## Table of maximum zone-centre phonon frequency without LO shift, minimum optical phonon frequency, density and Fermi velocity for crystals that contain gold

This data set lists the maximum zone-centre phonon frequency without LO shift, minimum optical phonon frequency, density and Fermi velocity of 6 crystals that contain gold, all calculated with PBEsol in VASP.

| crystal | structure | max. phonon at Γ, no LO shift (cm⁻¹) | min. optical phonon at Γ (cm⁻¹) | density (g/cm³) | mean Fermi velocity (×10⁵ m/s) |
|---|---|---|---|---|---|
| CdAu | NiAs type | 175 | 83 | 11.839 | 11.26 |
| MnAlAu2 | Heusler | 220 | 86 | 12.682 | 7.92 |
| NbAu2 | I4/mmm | 197 | 134 | 15.830 | 3.44 |
| CoAu3 | Cu3Au type | 170 | 84 | 17.330 | 2.03 |
| ThAu | Cmcm | 134 | 59 | 14.175 | 3.29 |
| Cu2AuSb | F-43m | 109 | 53 | 11.342 | 5.50 |

In general, the Fermi velocity runs against the density: where the density is higher, the Fermi velocity is usually lower. An example that runs the other way is CdAu, whose density of 11.839 g/cm³ is higher than the 11.342 g/cm³ of Cu2AuSb, while its Fermi velocity, 11.26 ×10⁵ m/s, is higher than the 5.50 ×10⁵ m/s found for Cu2AuSb. Of all entries, CoAu3 has the highest density, at 17.330 g/cm³, while Cu2AuSb has the lowest density, at 11.342 g/cm³.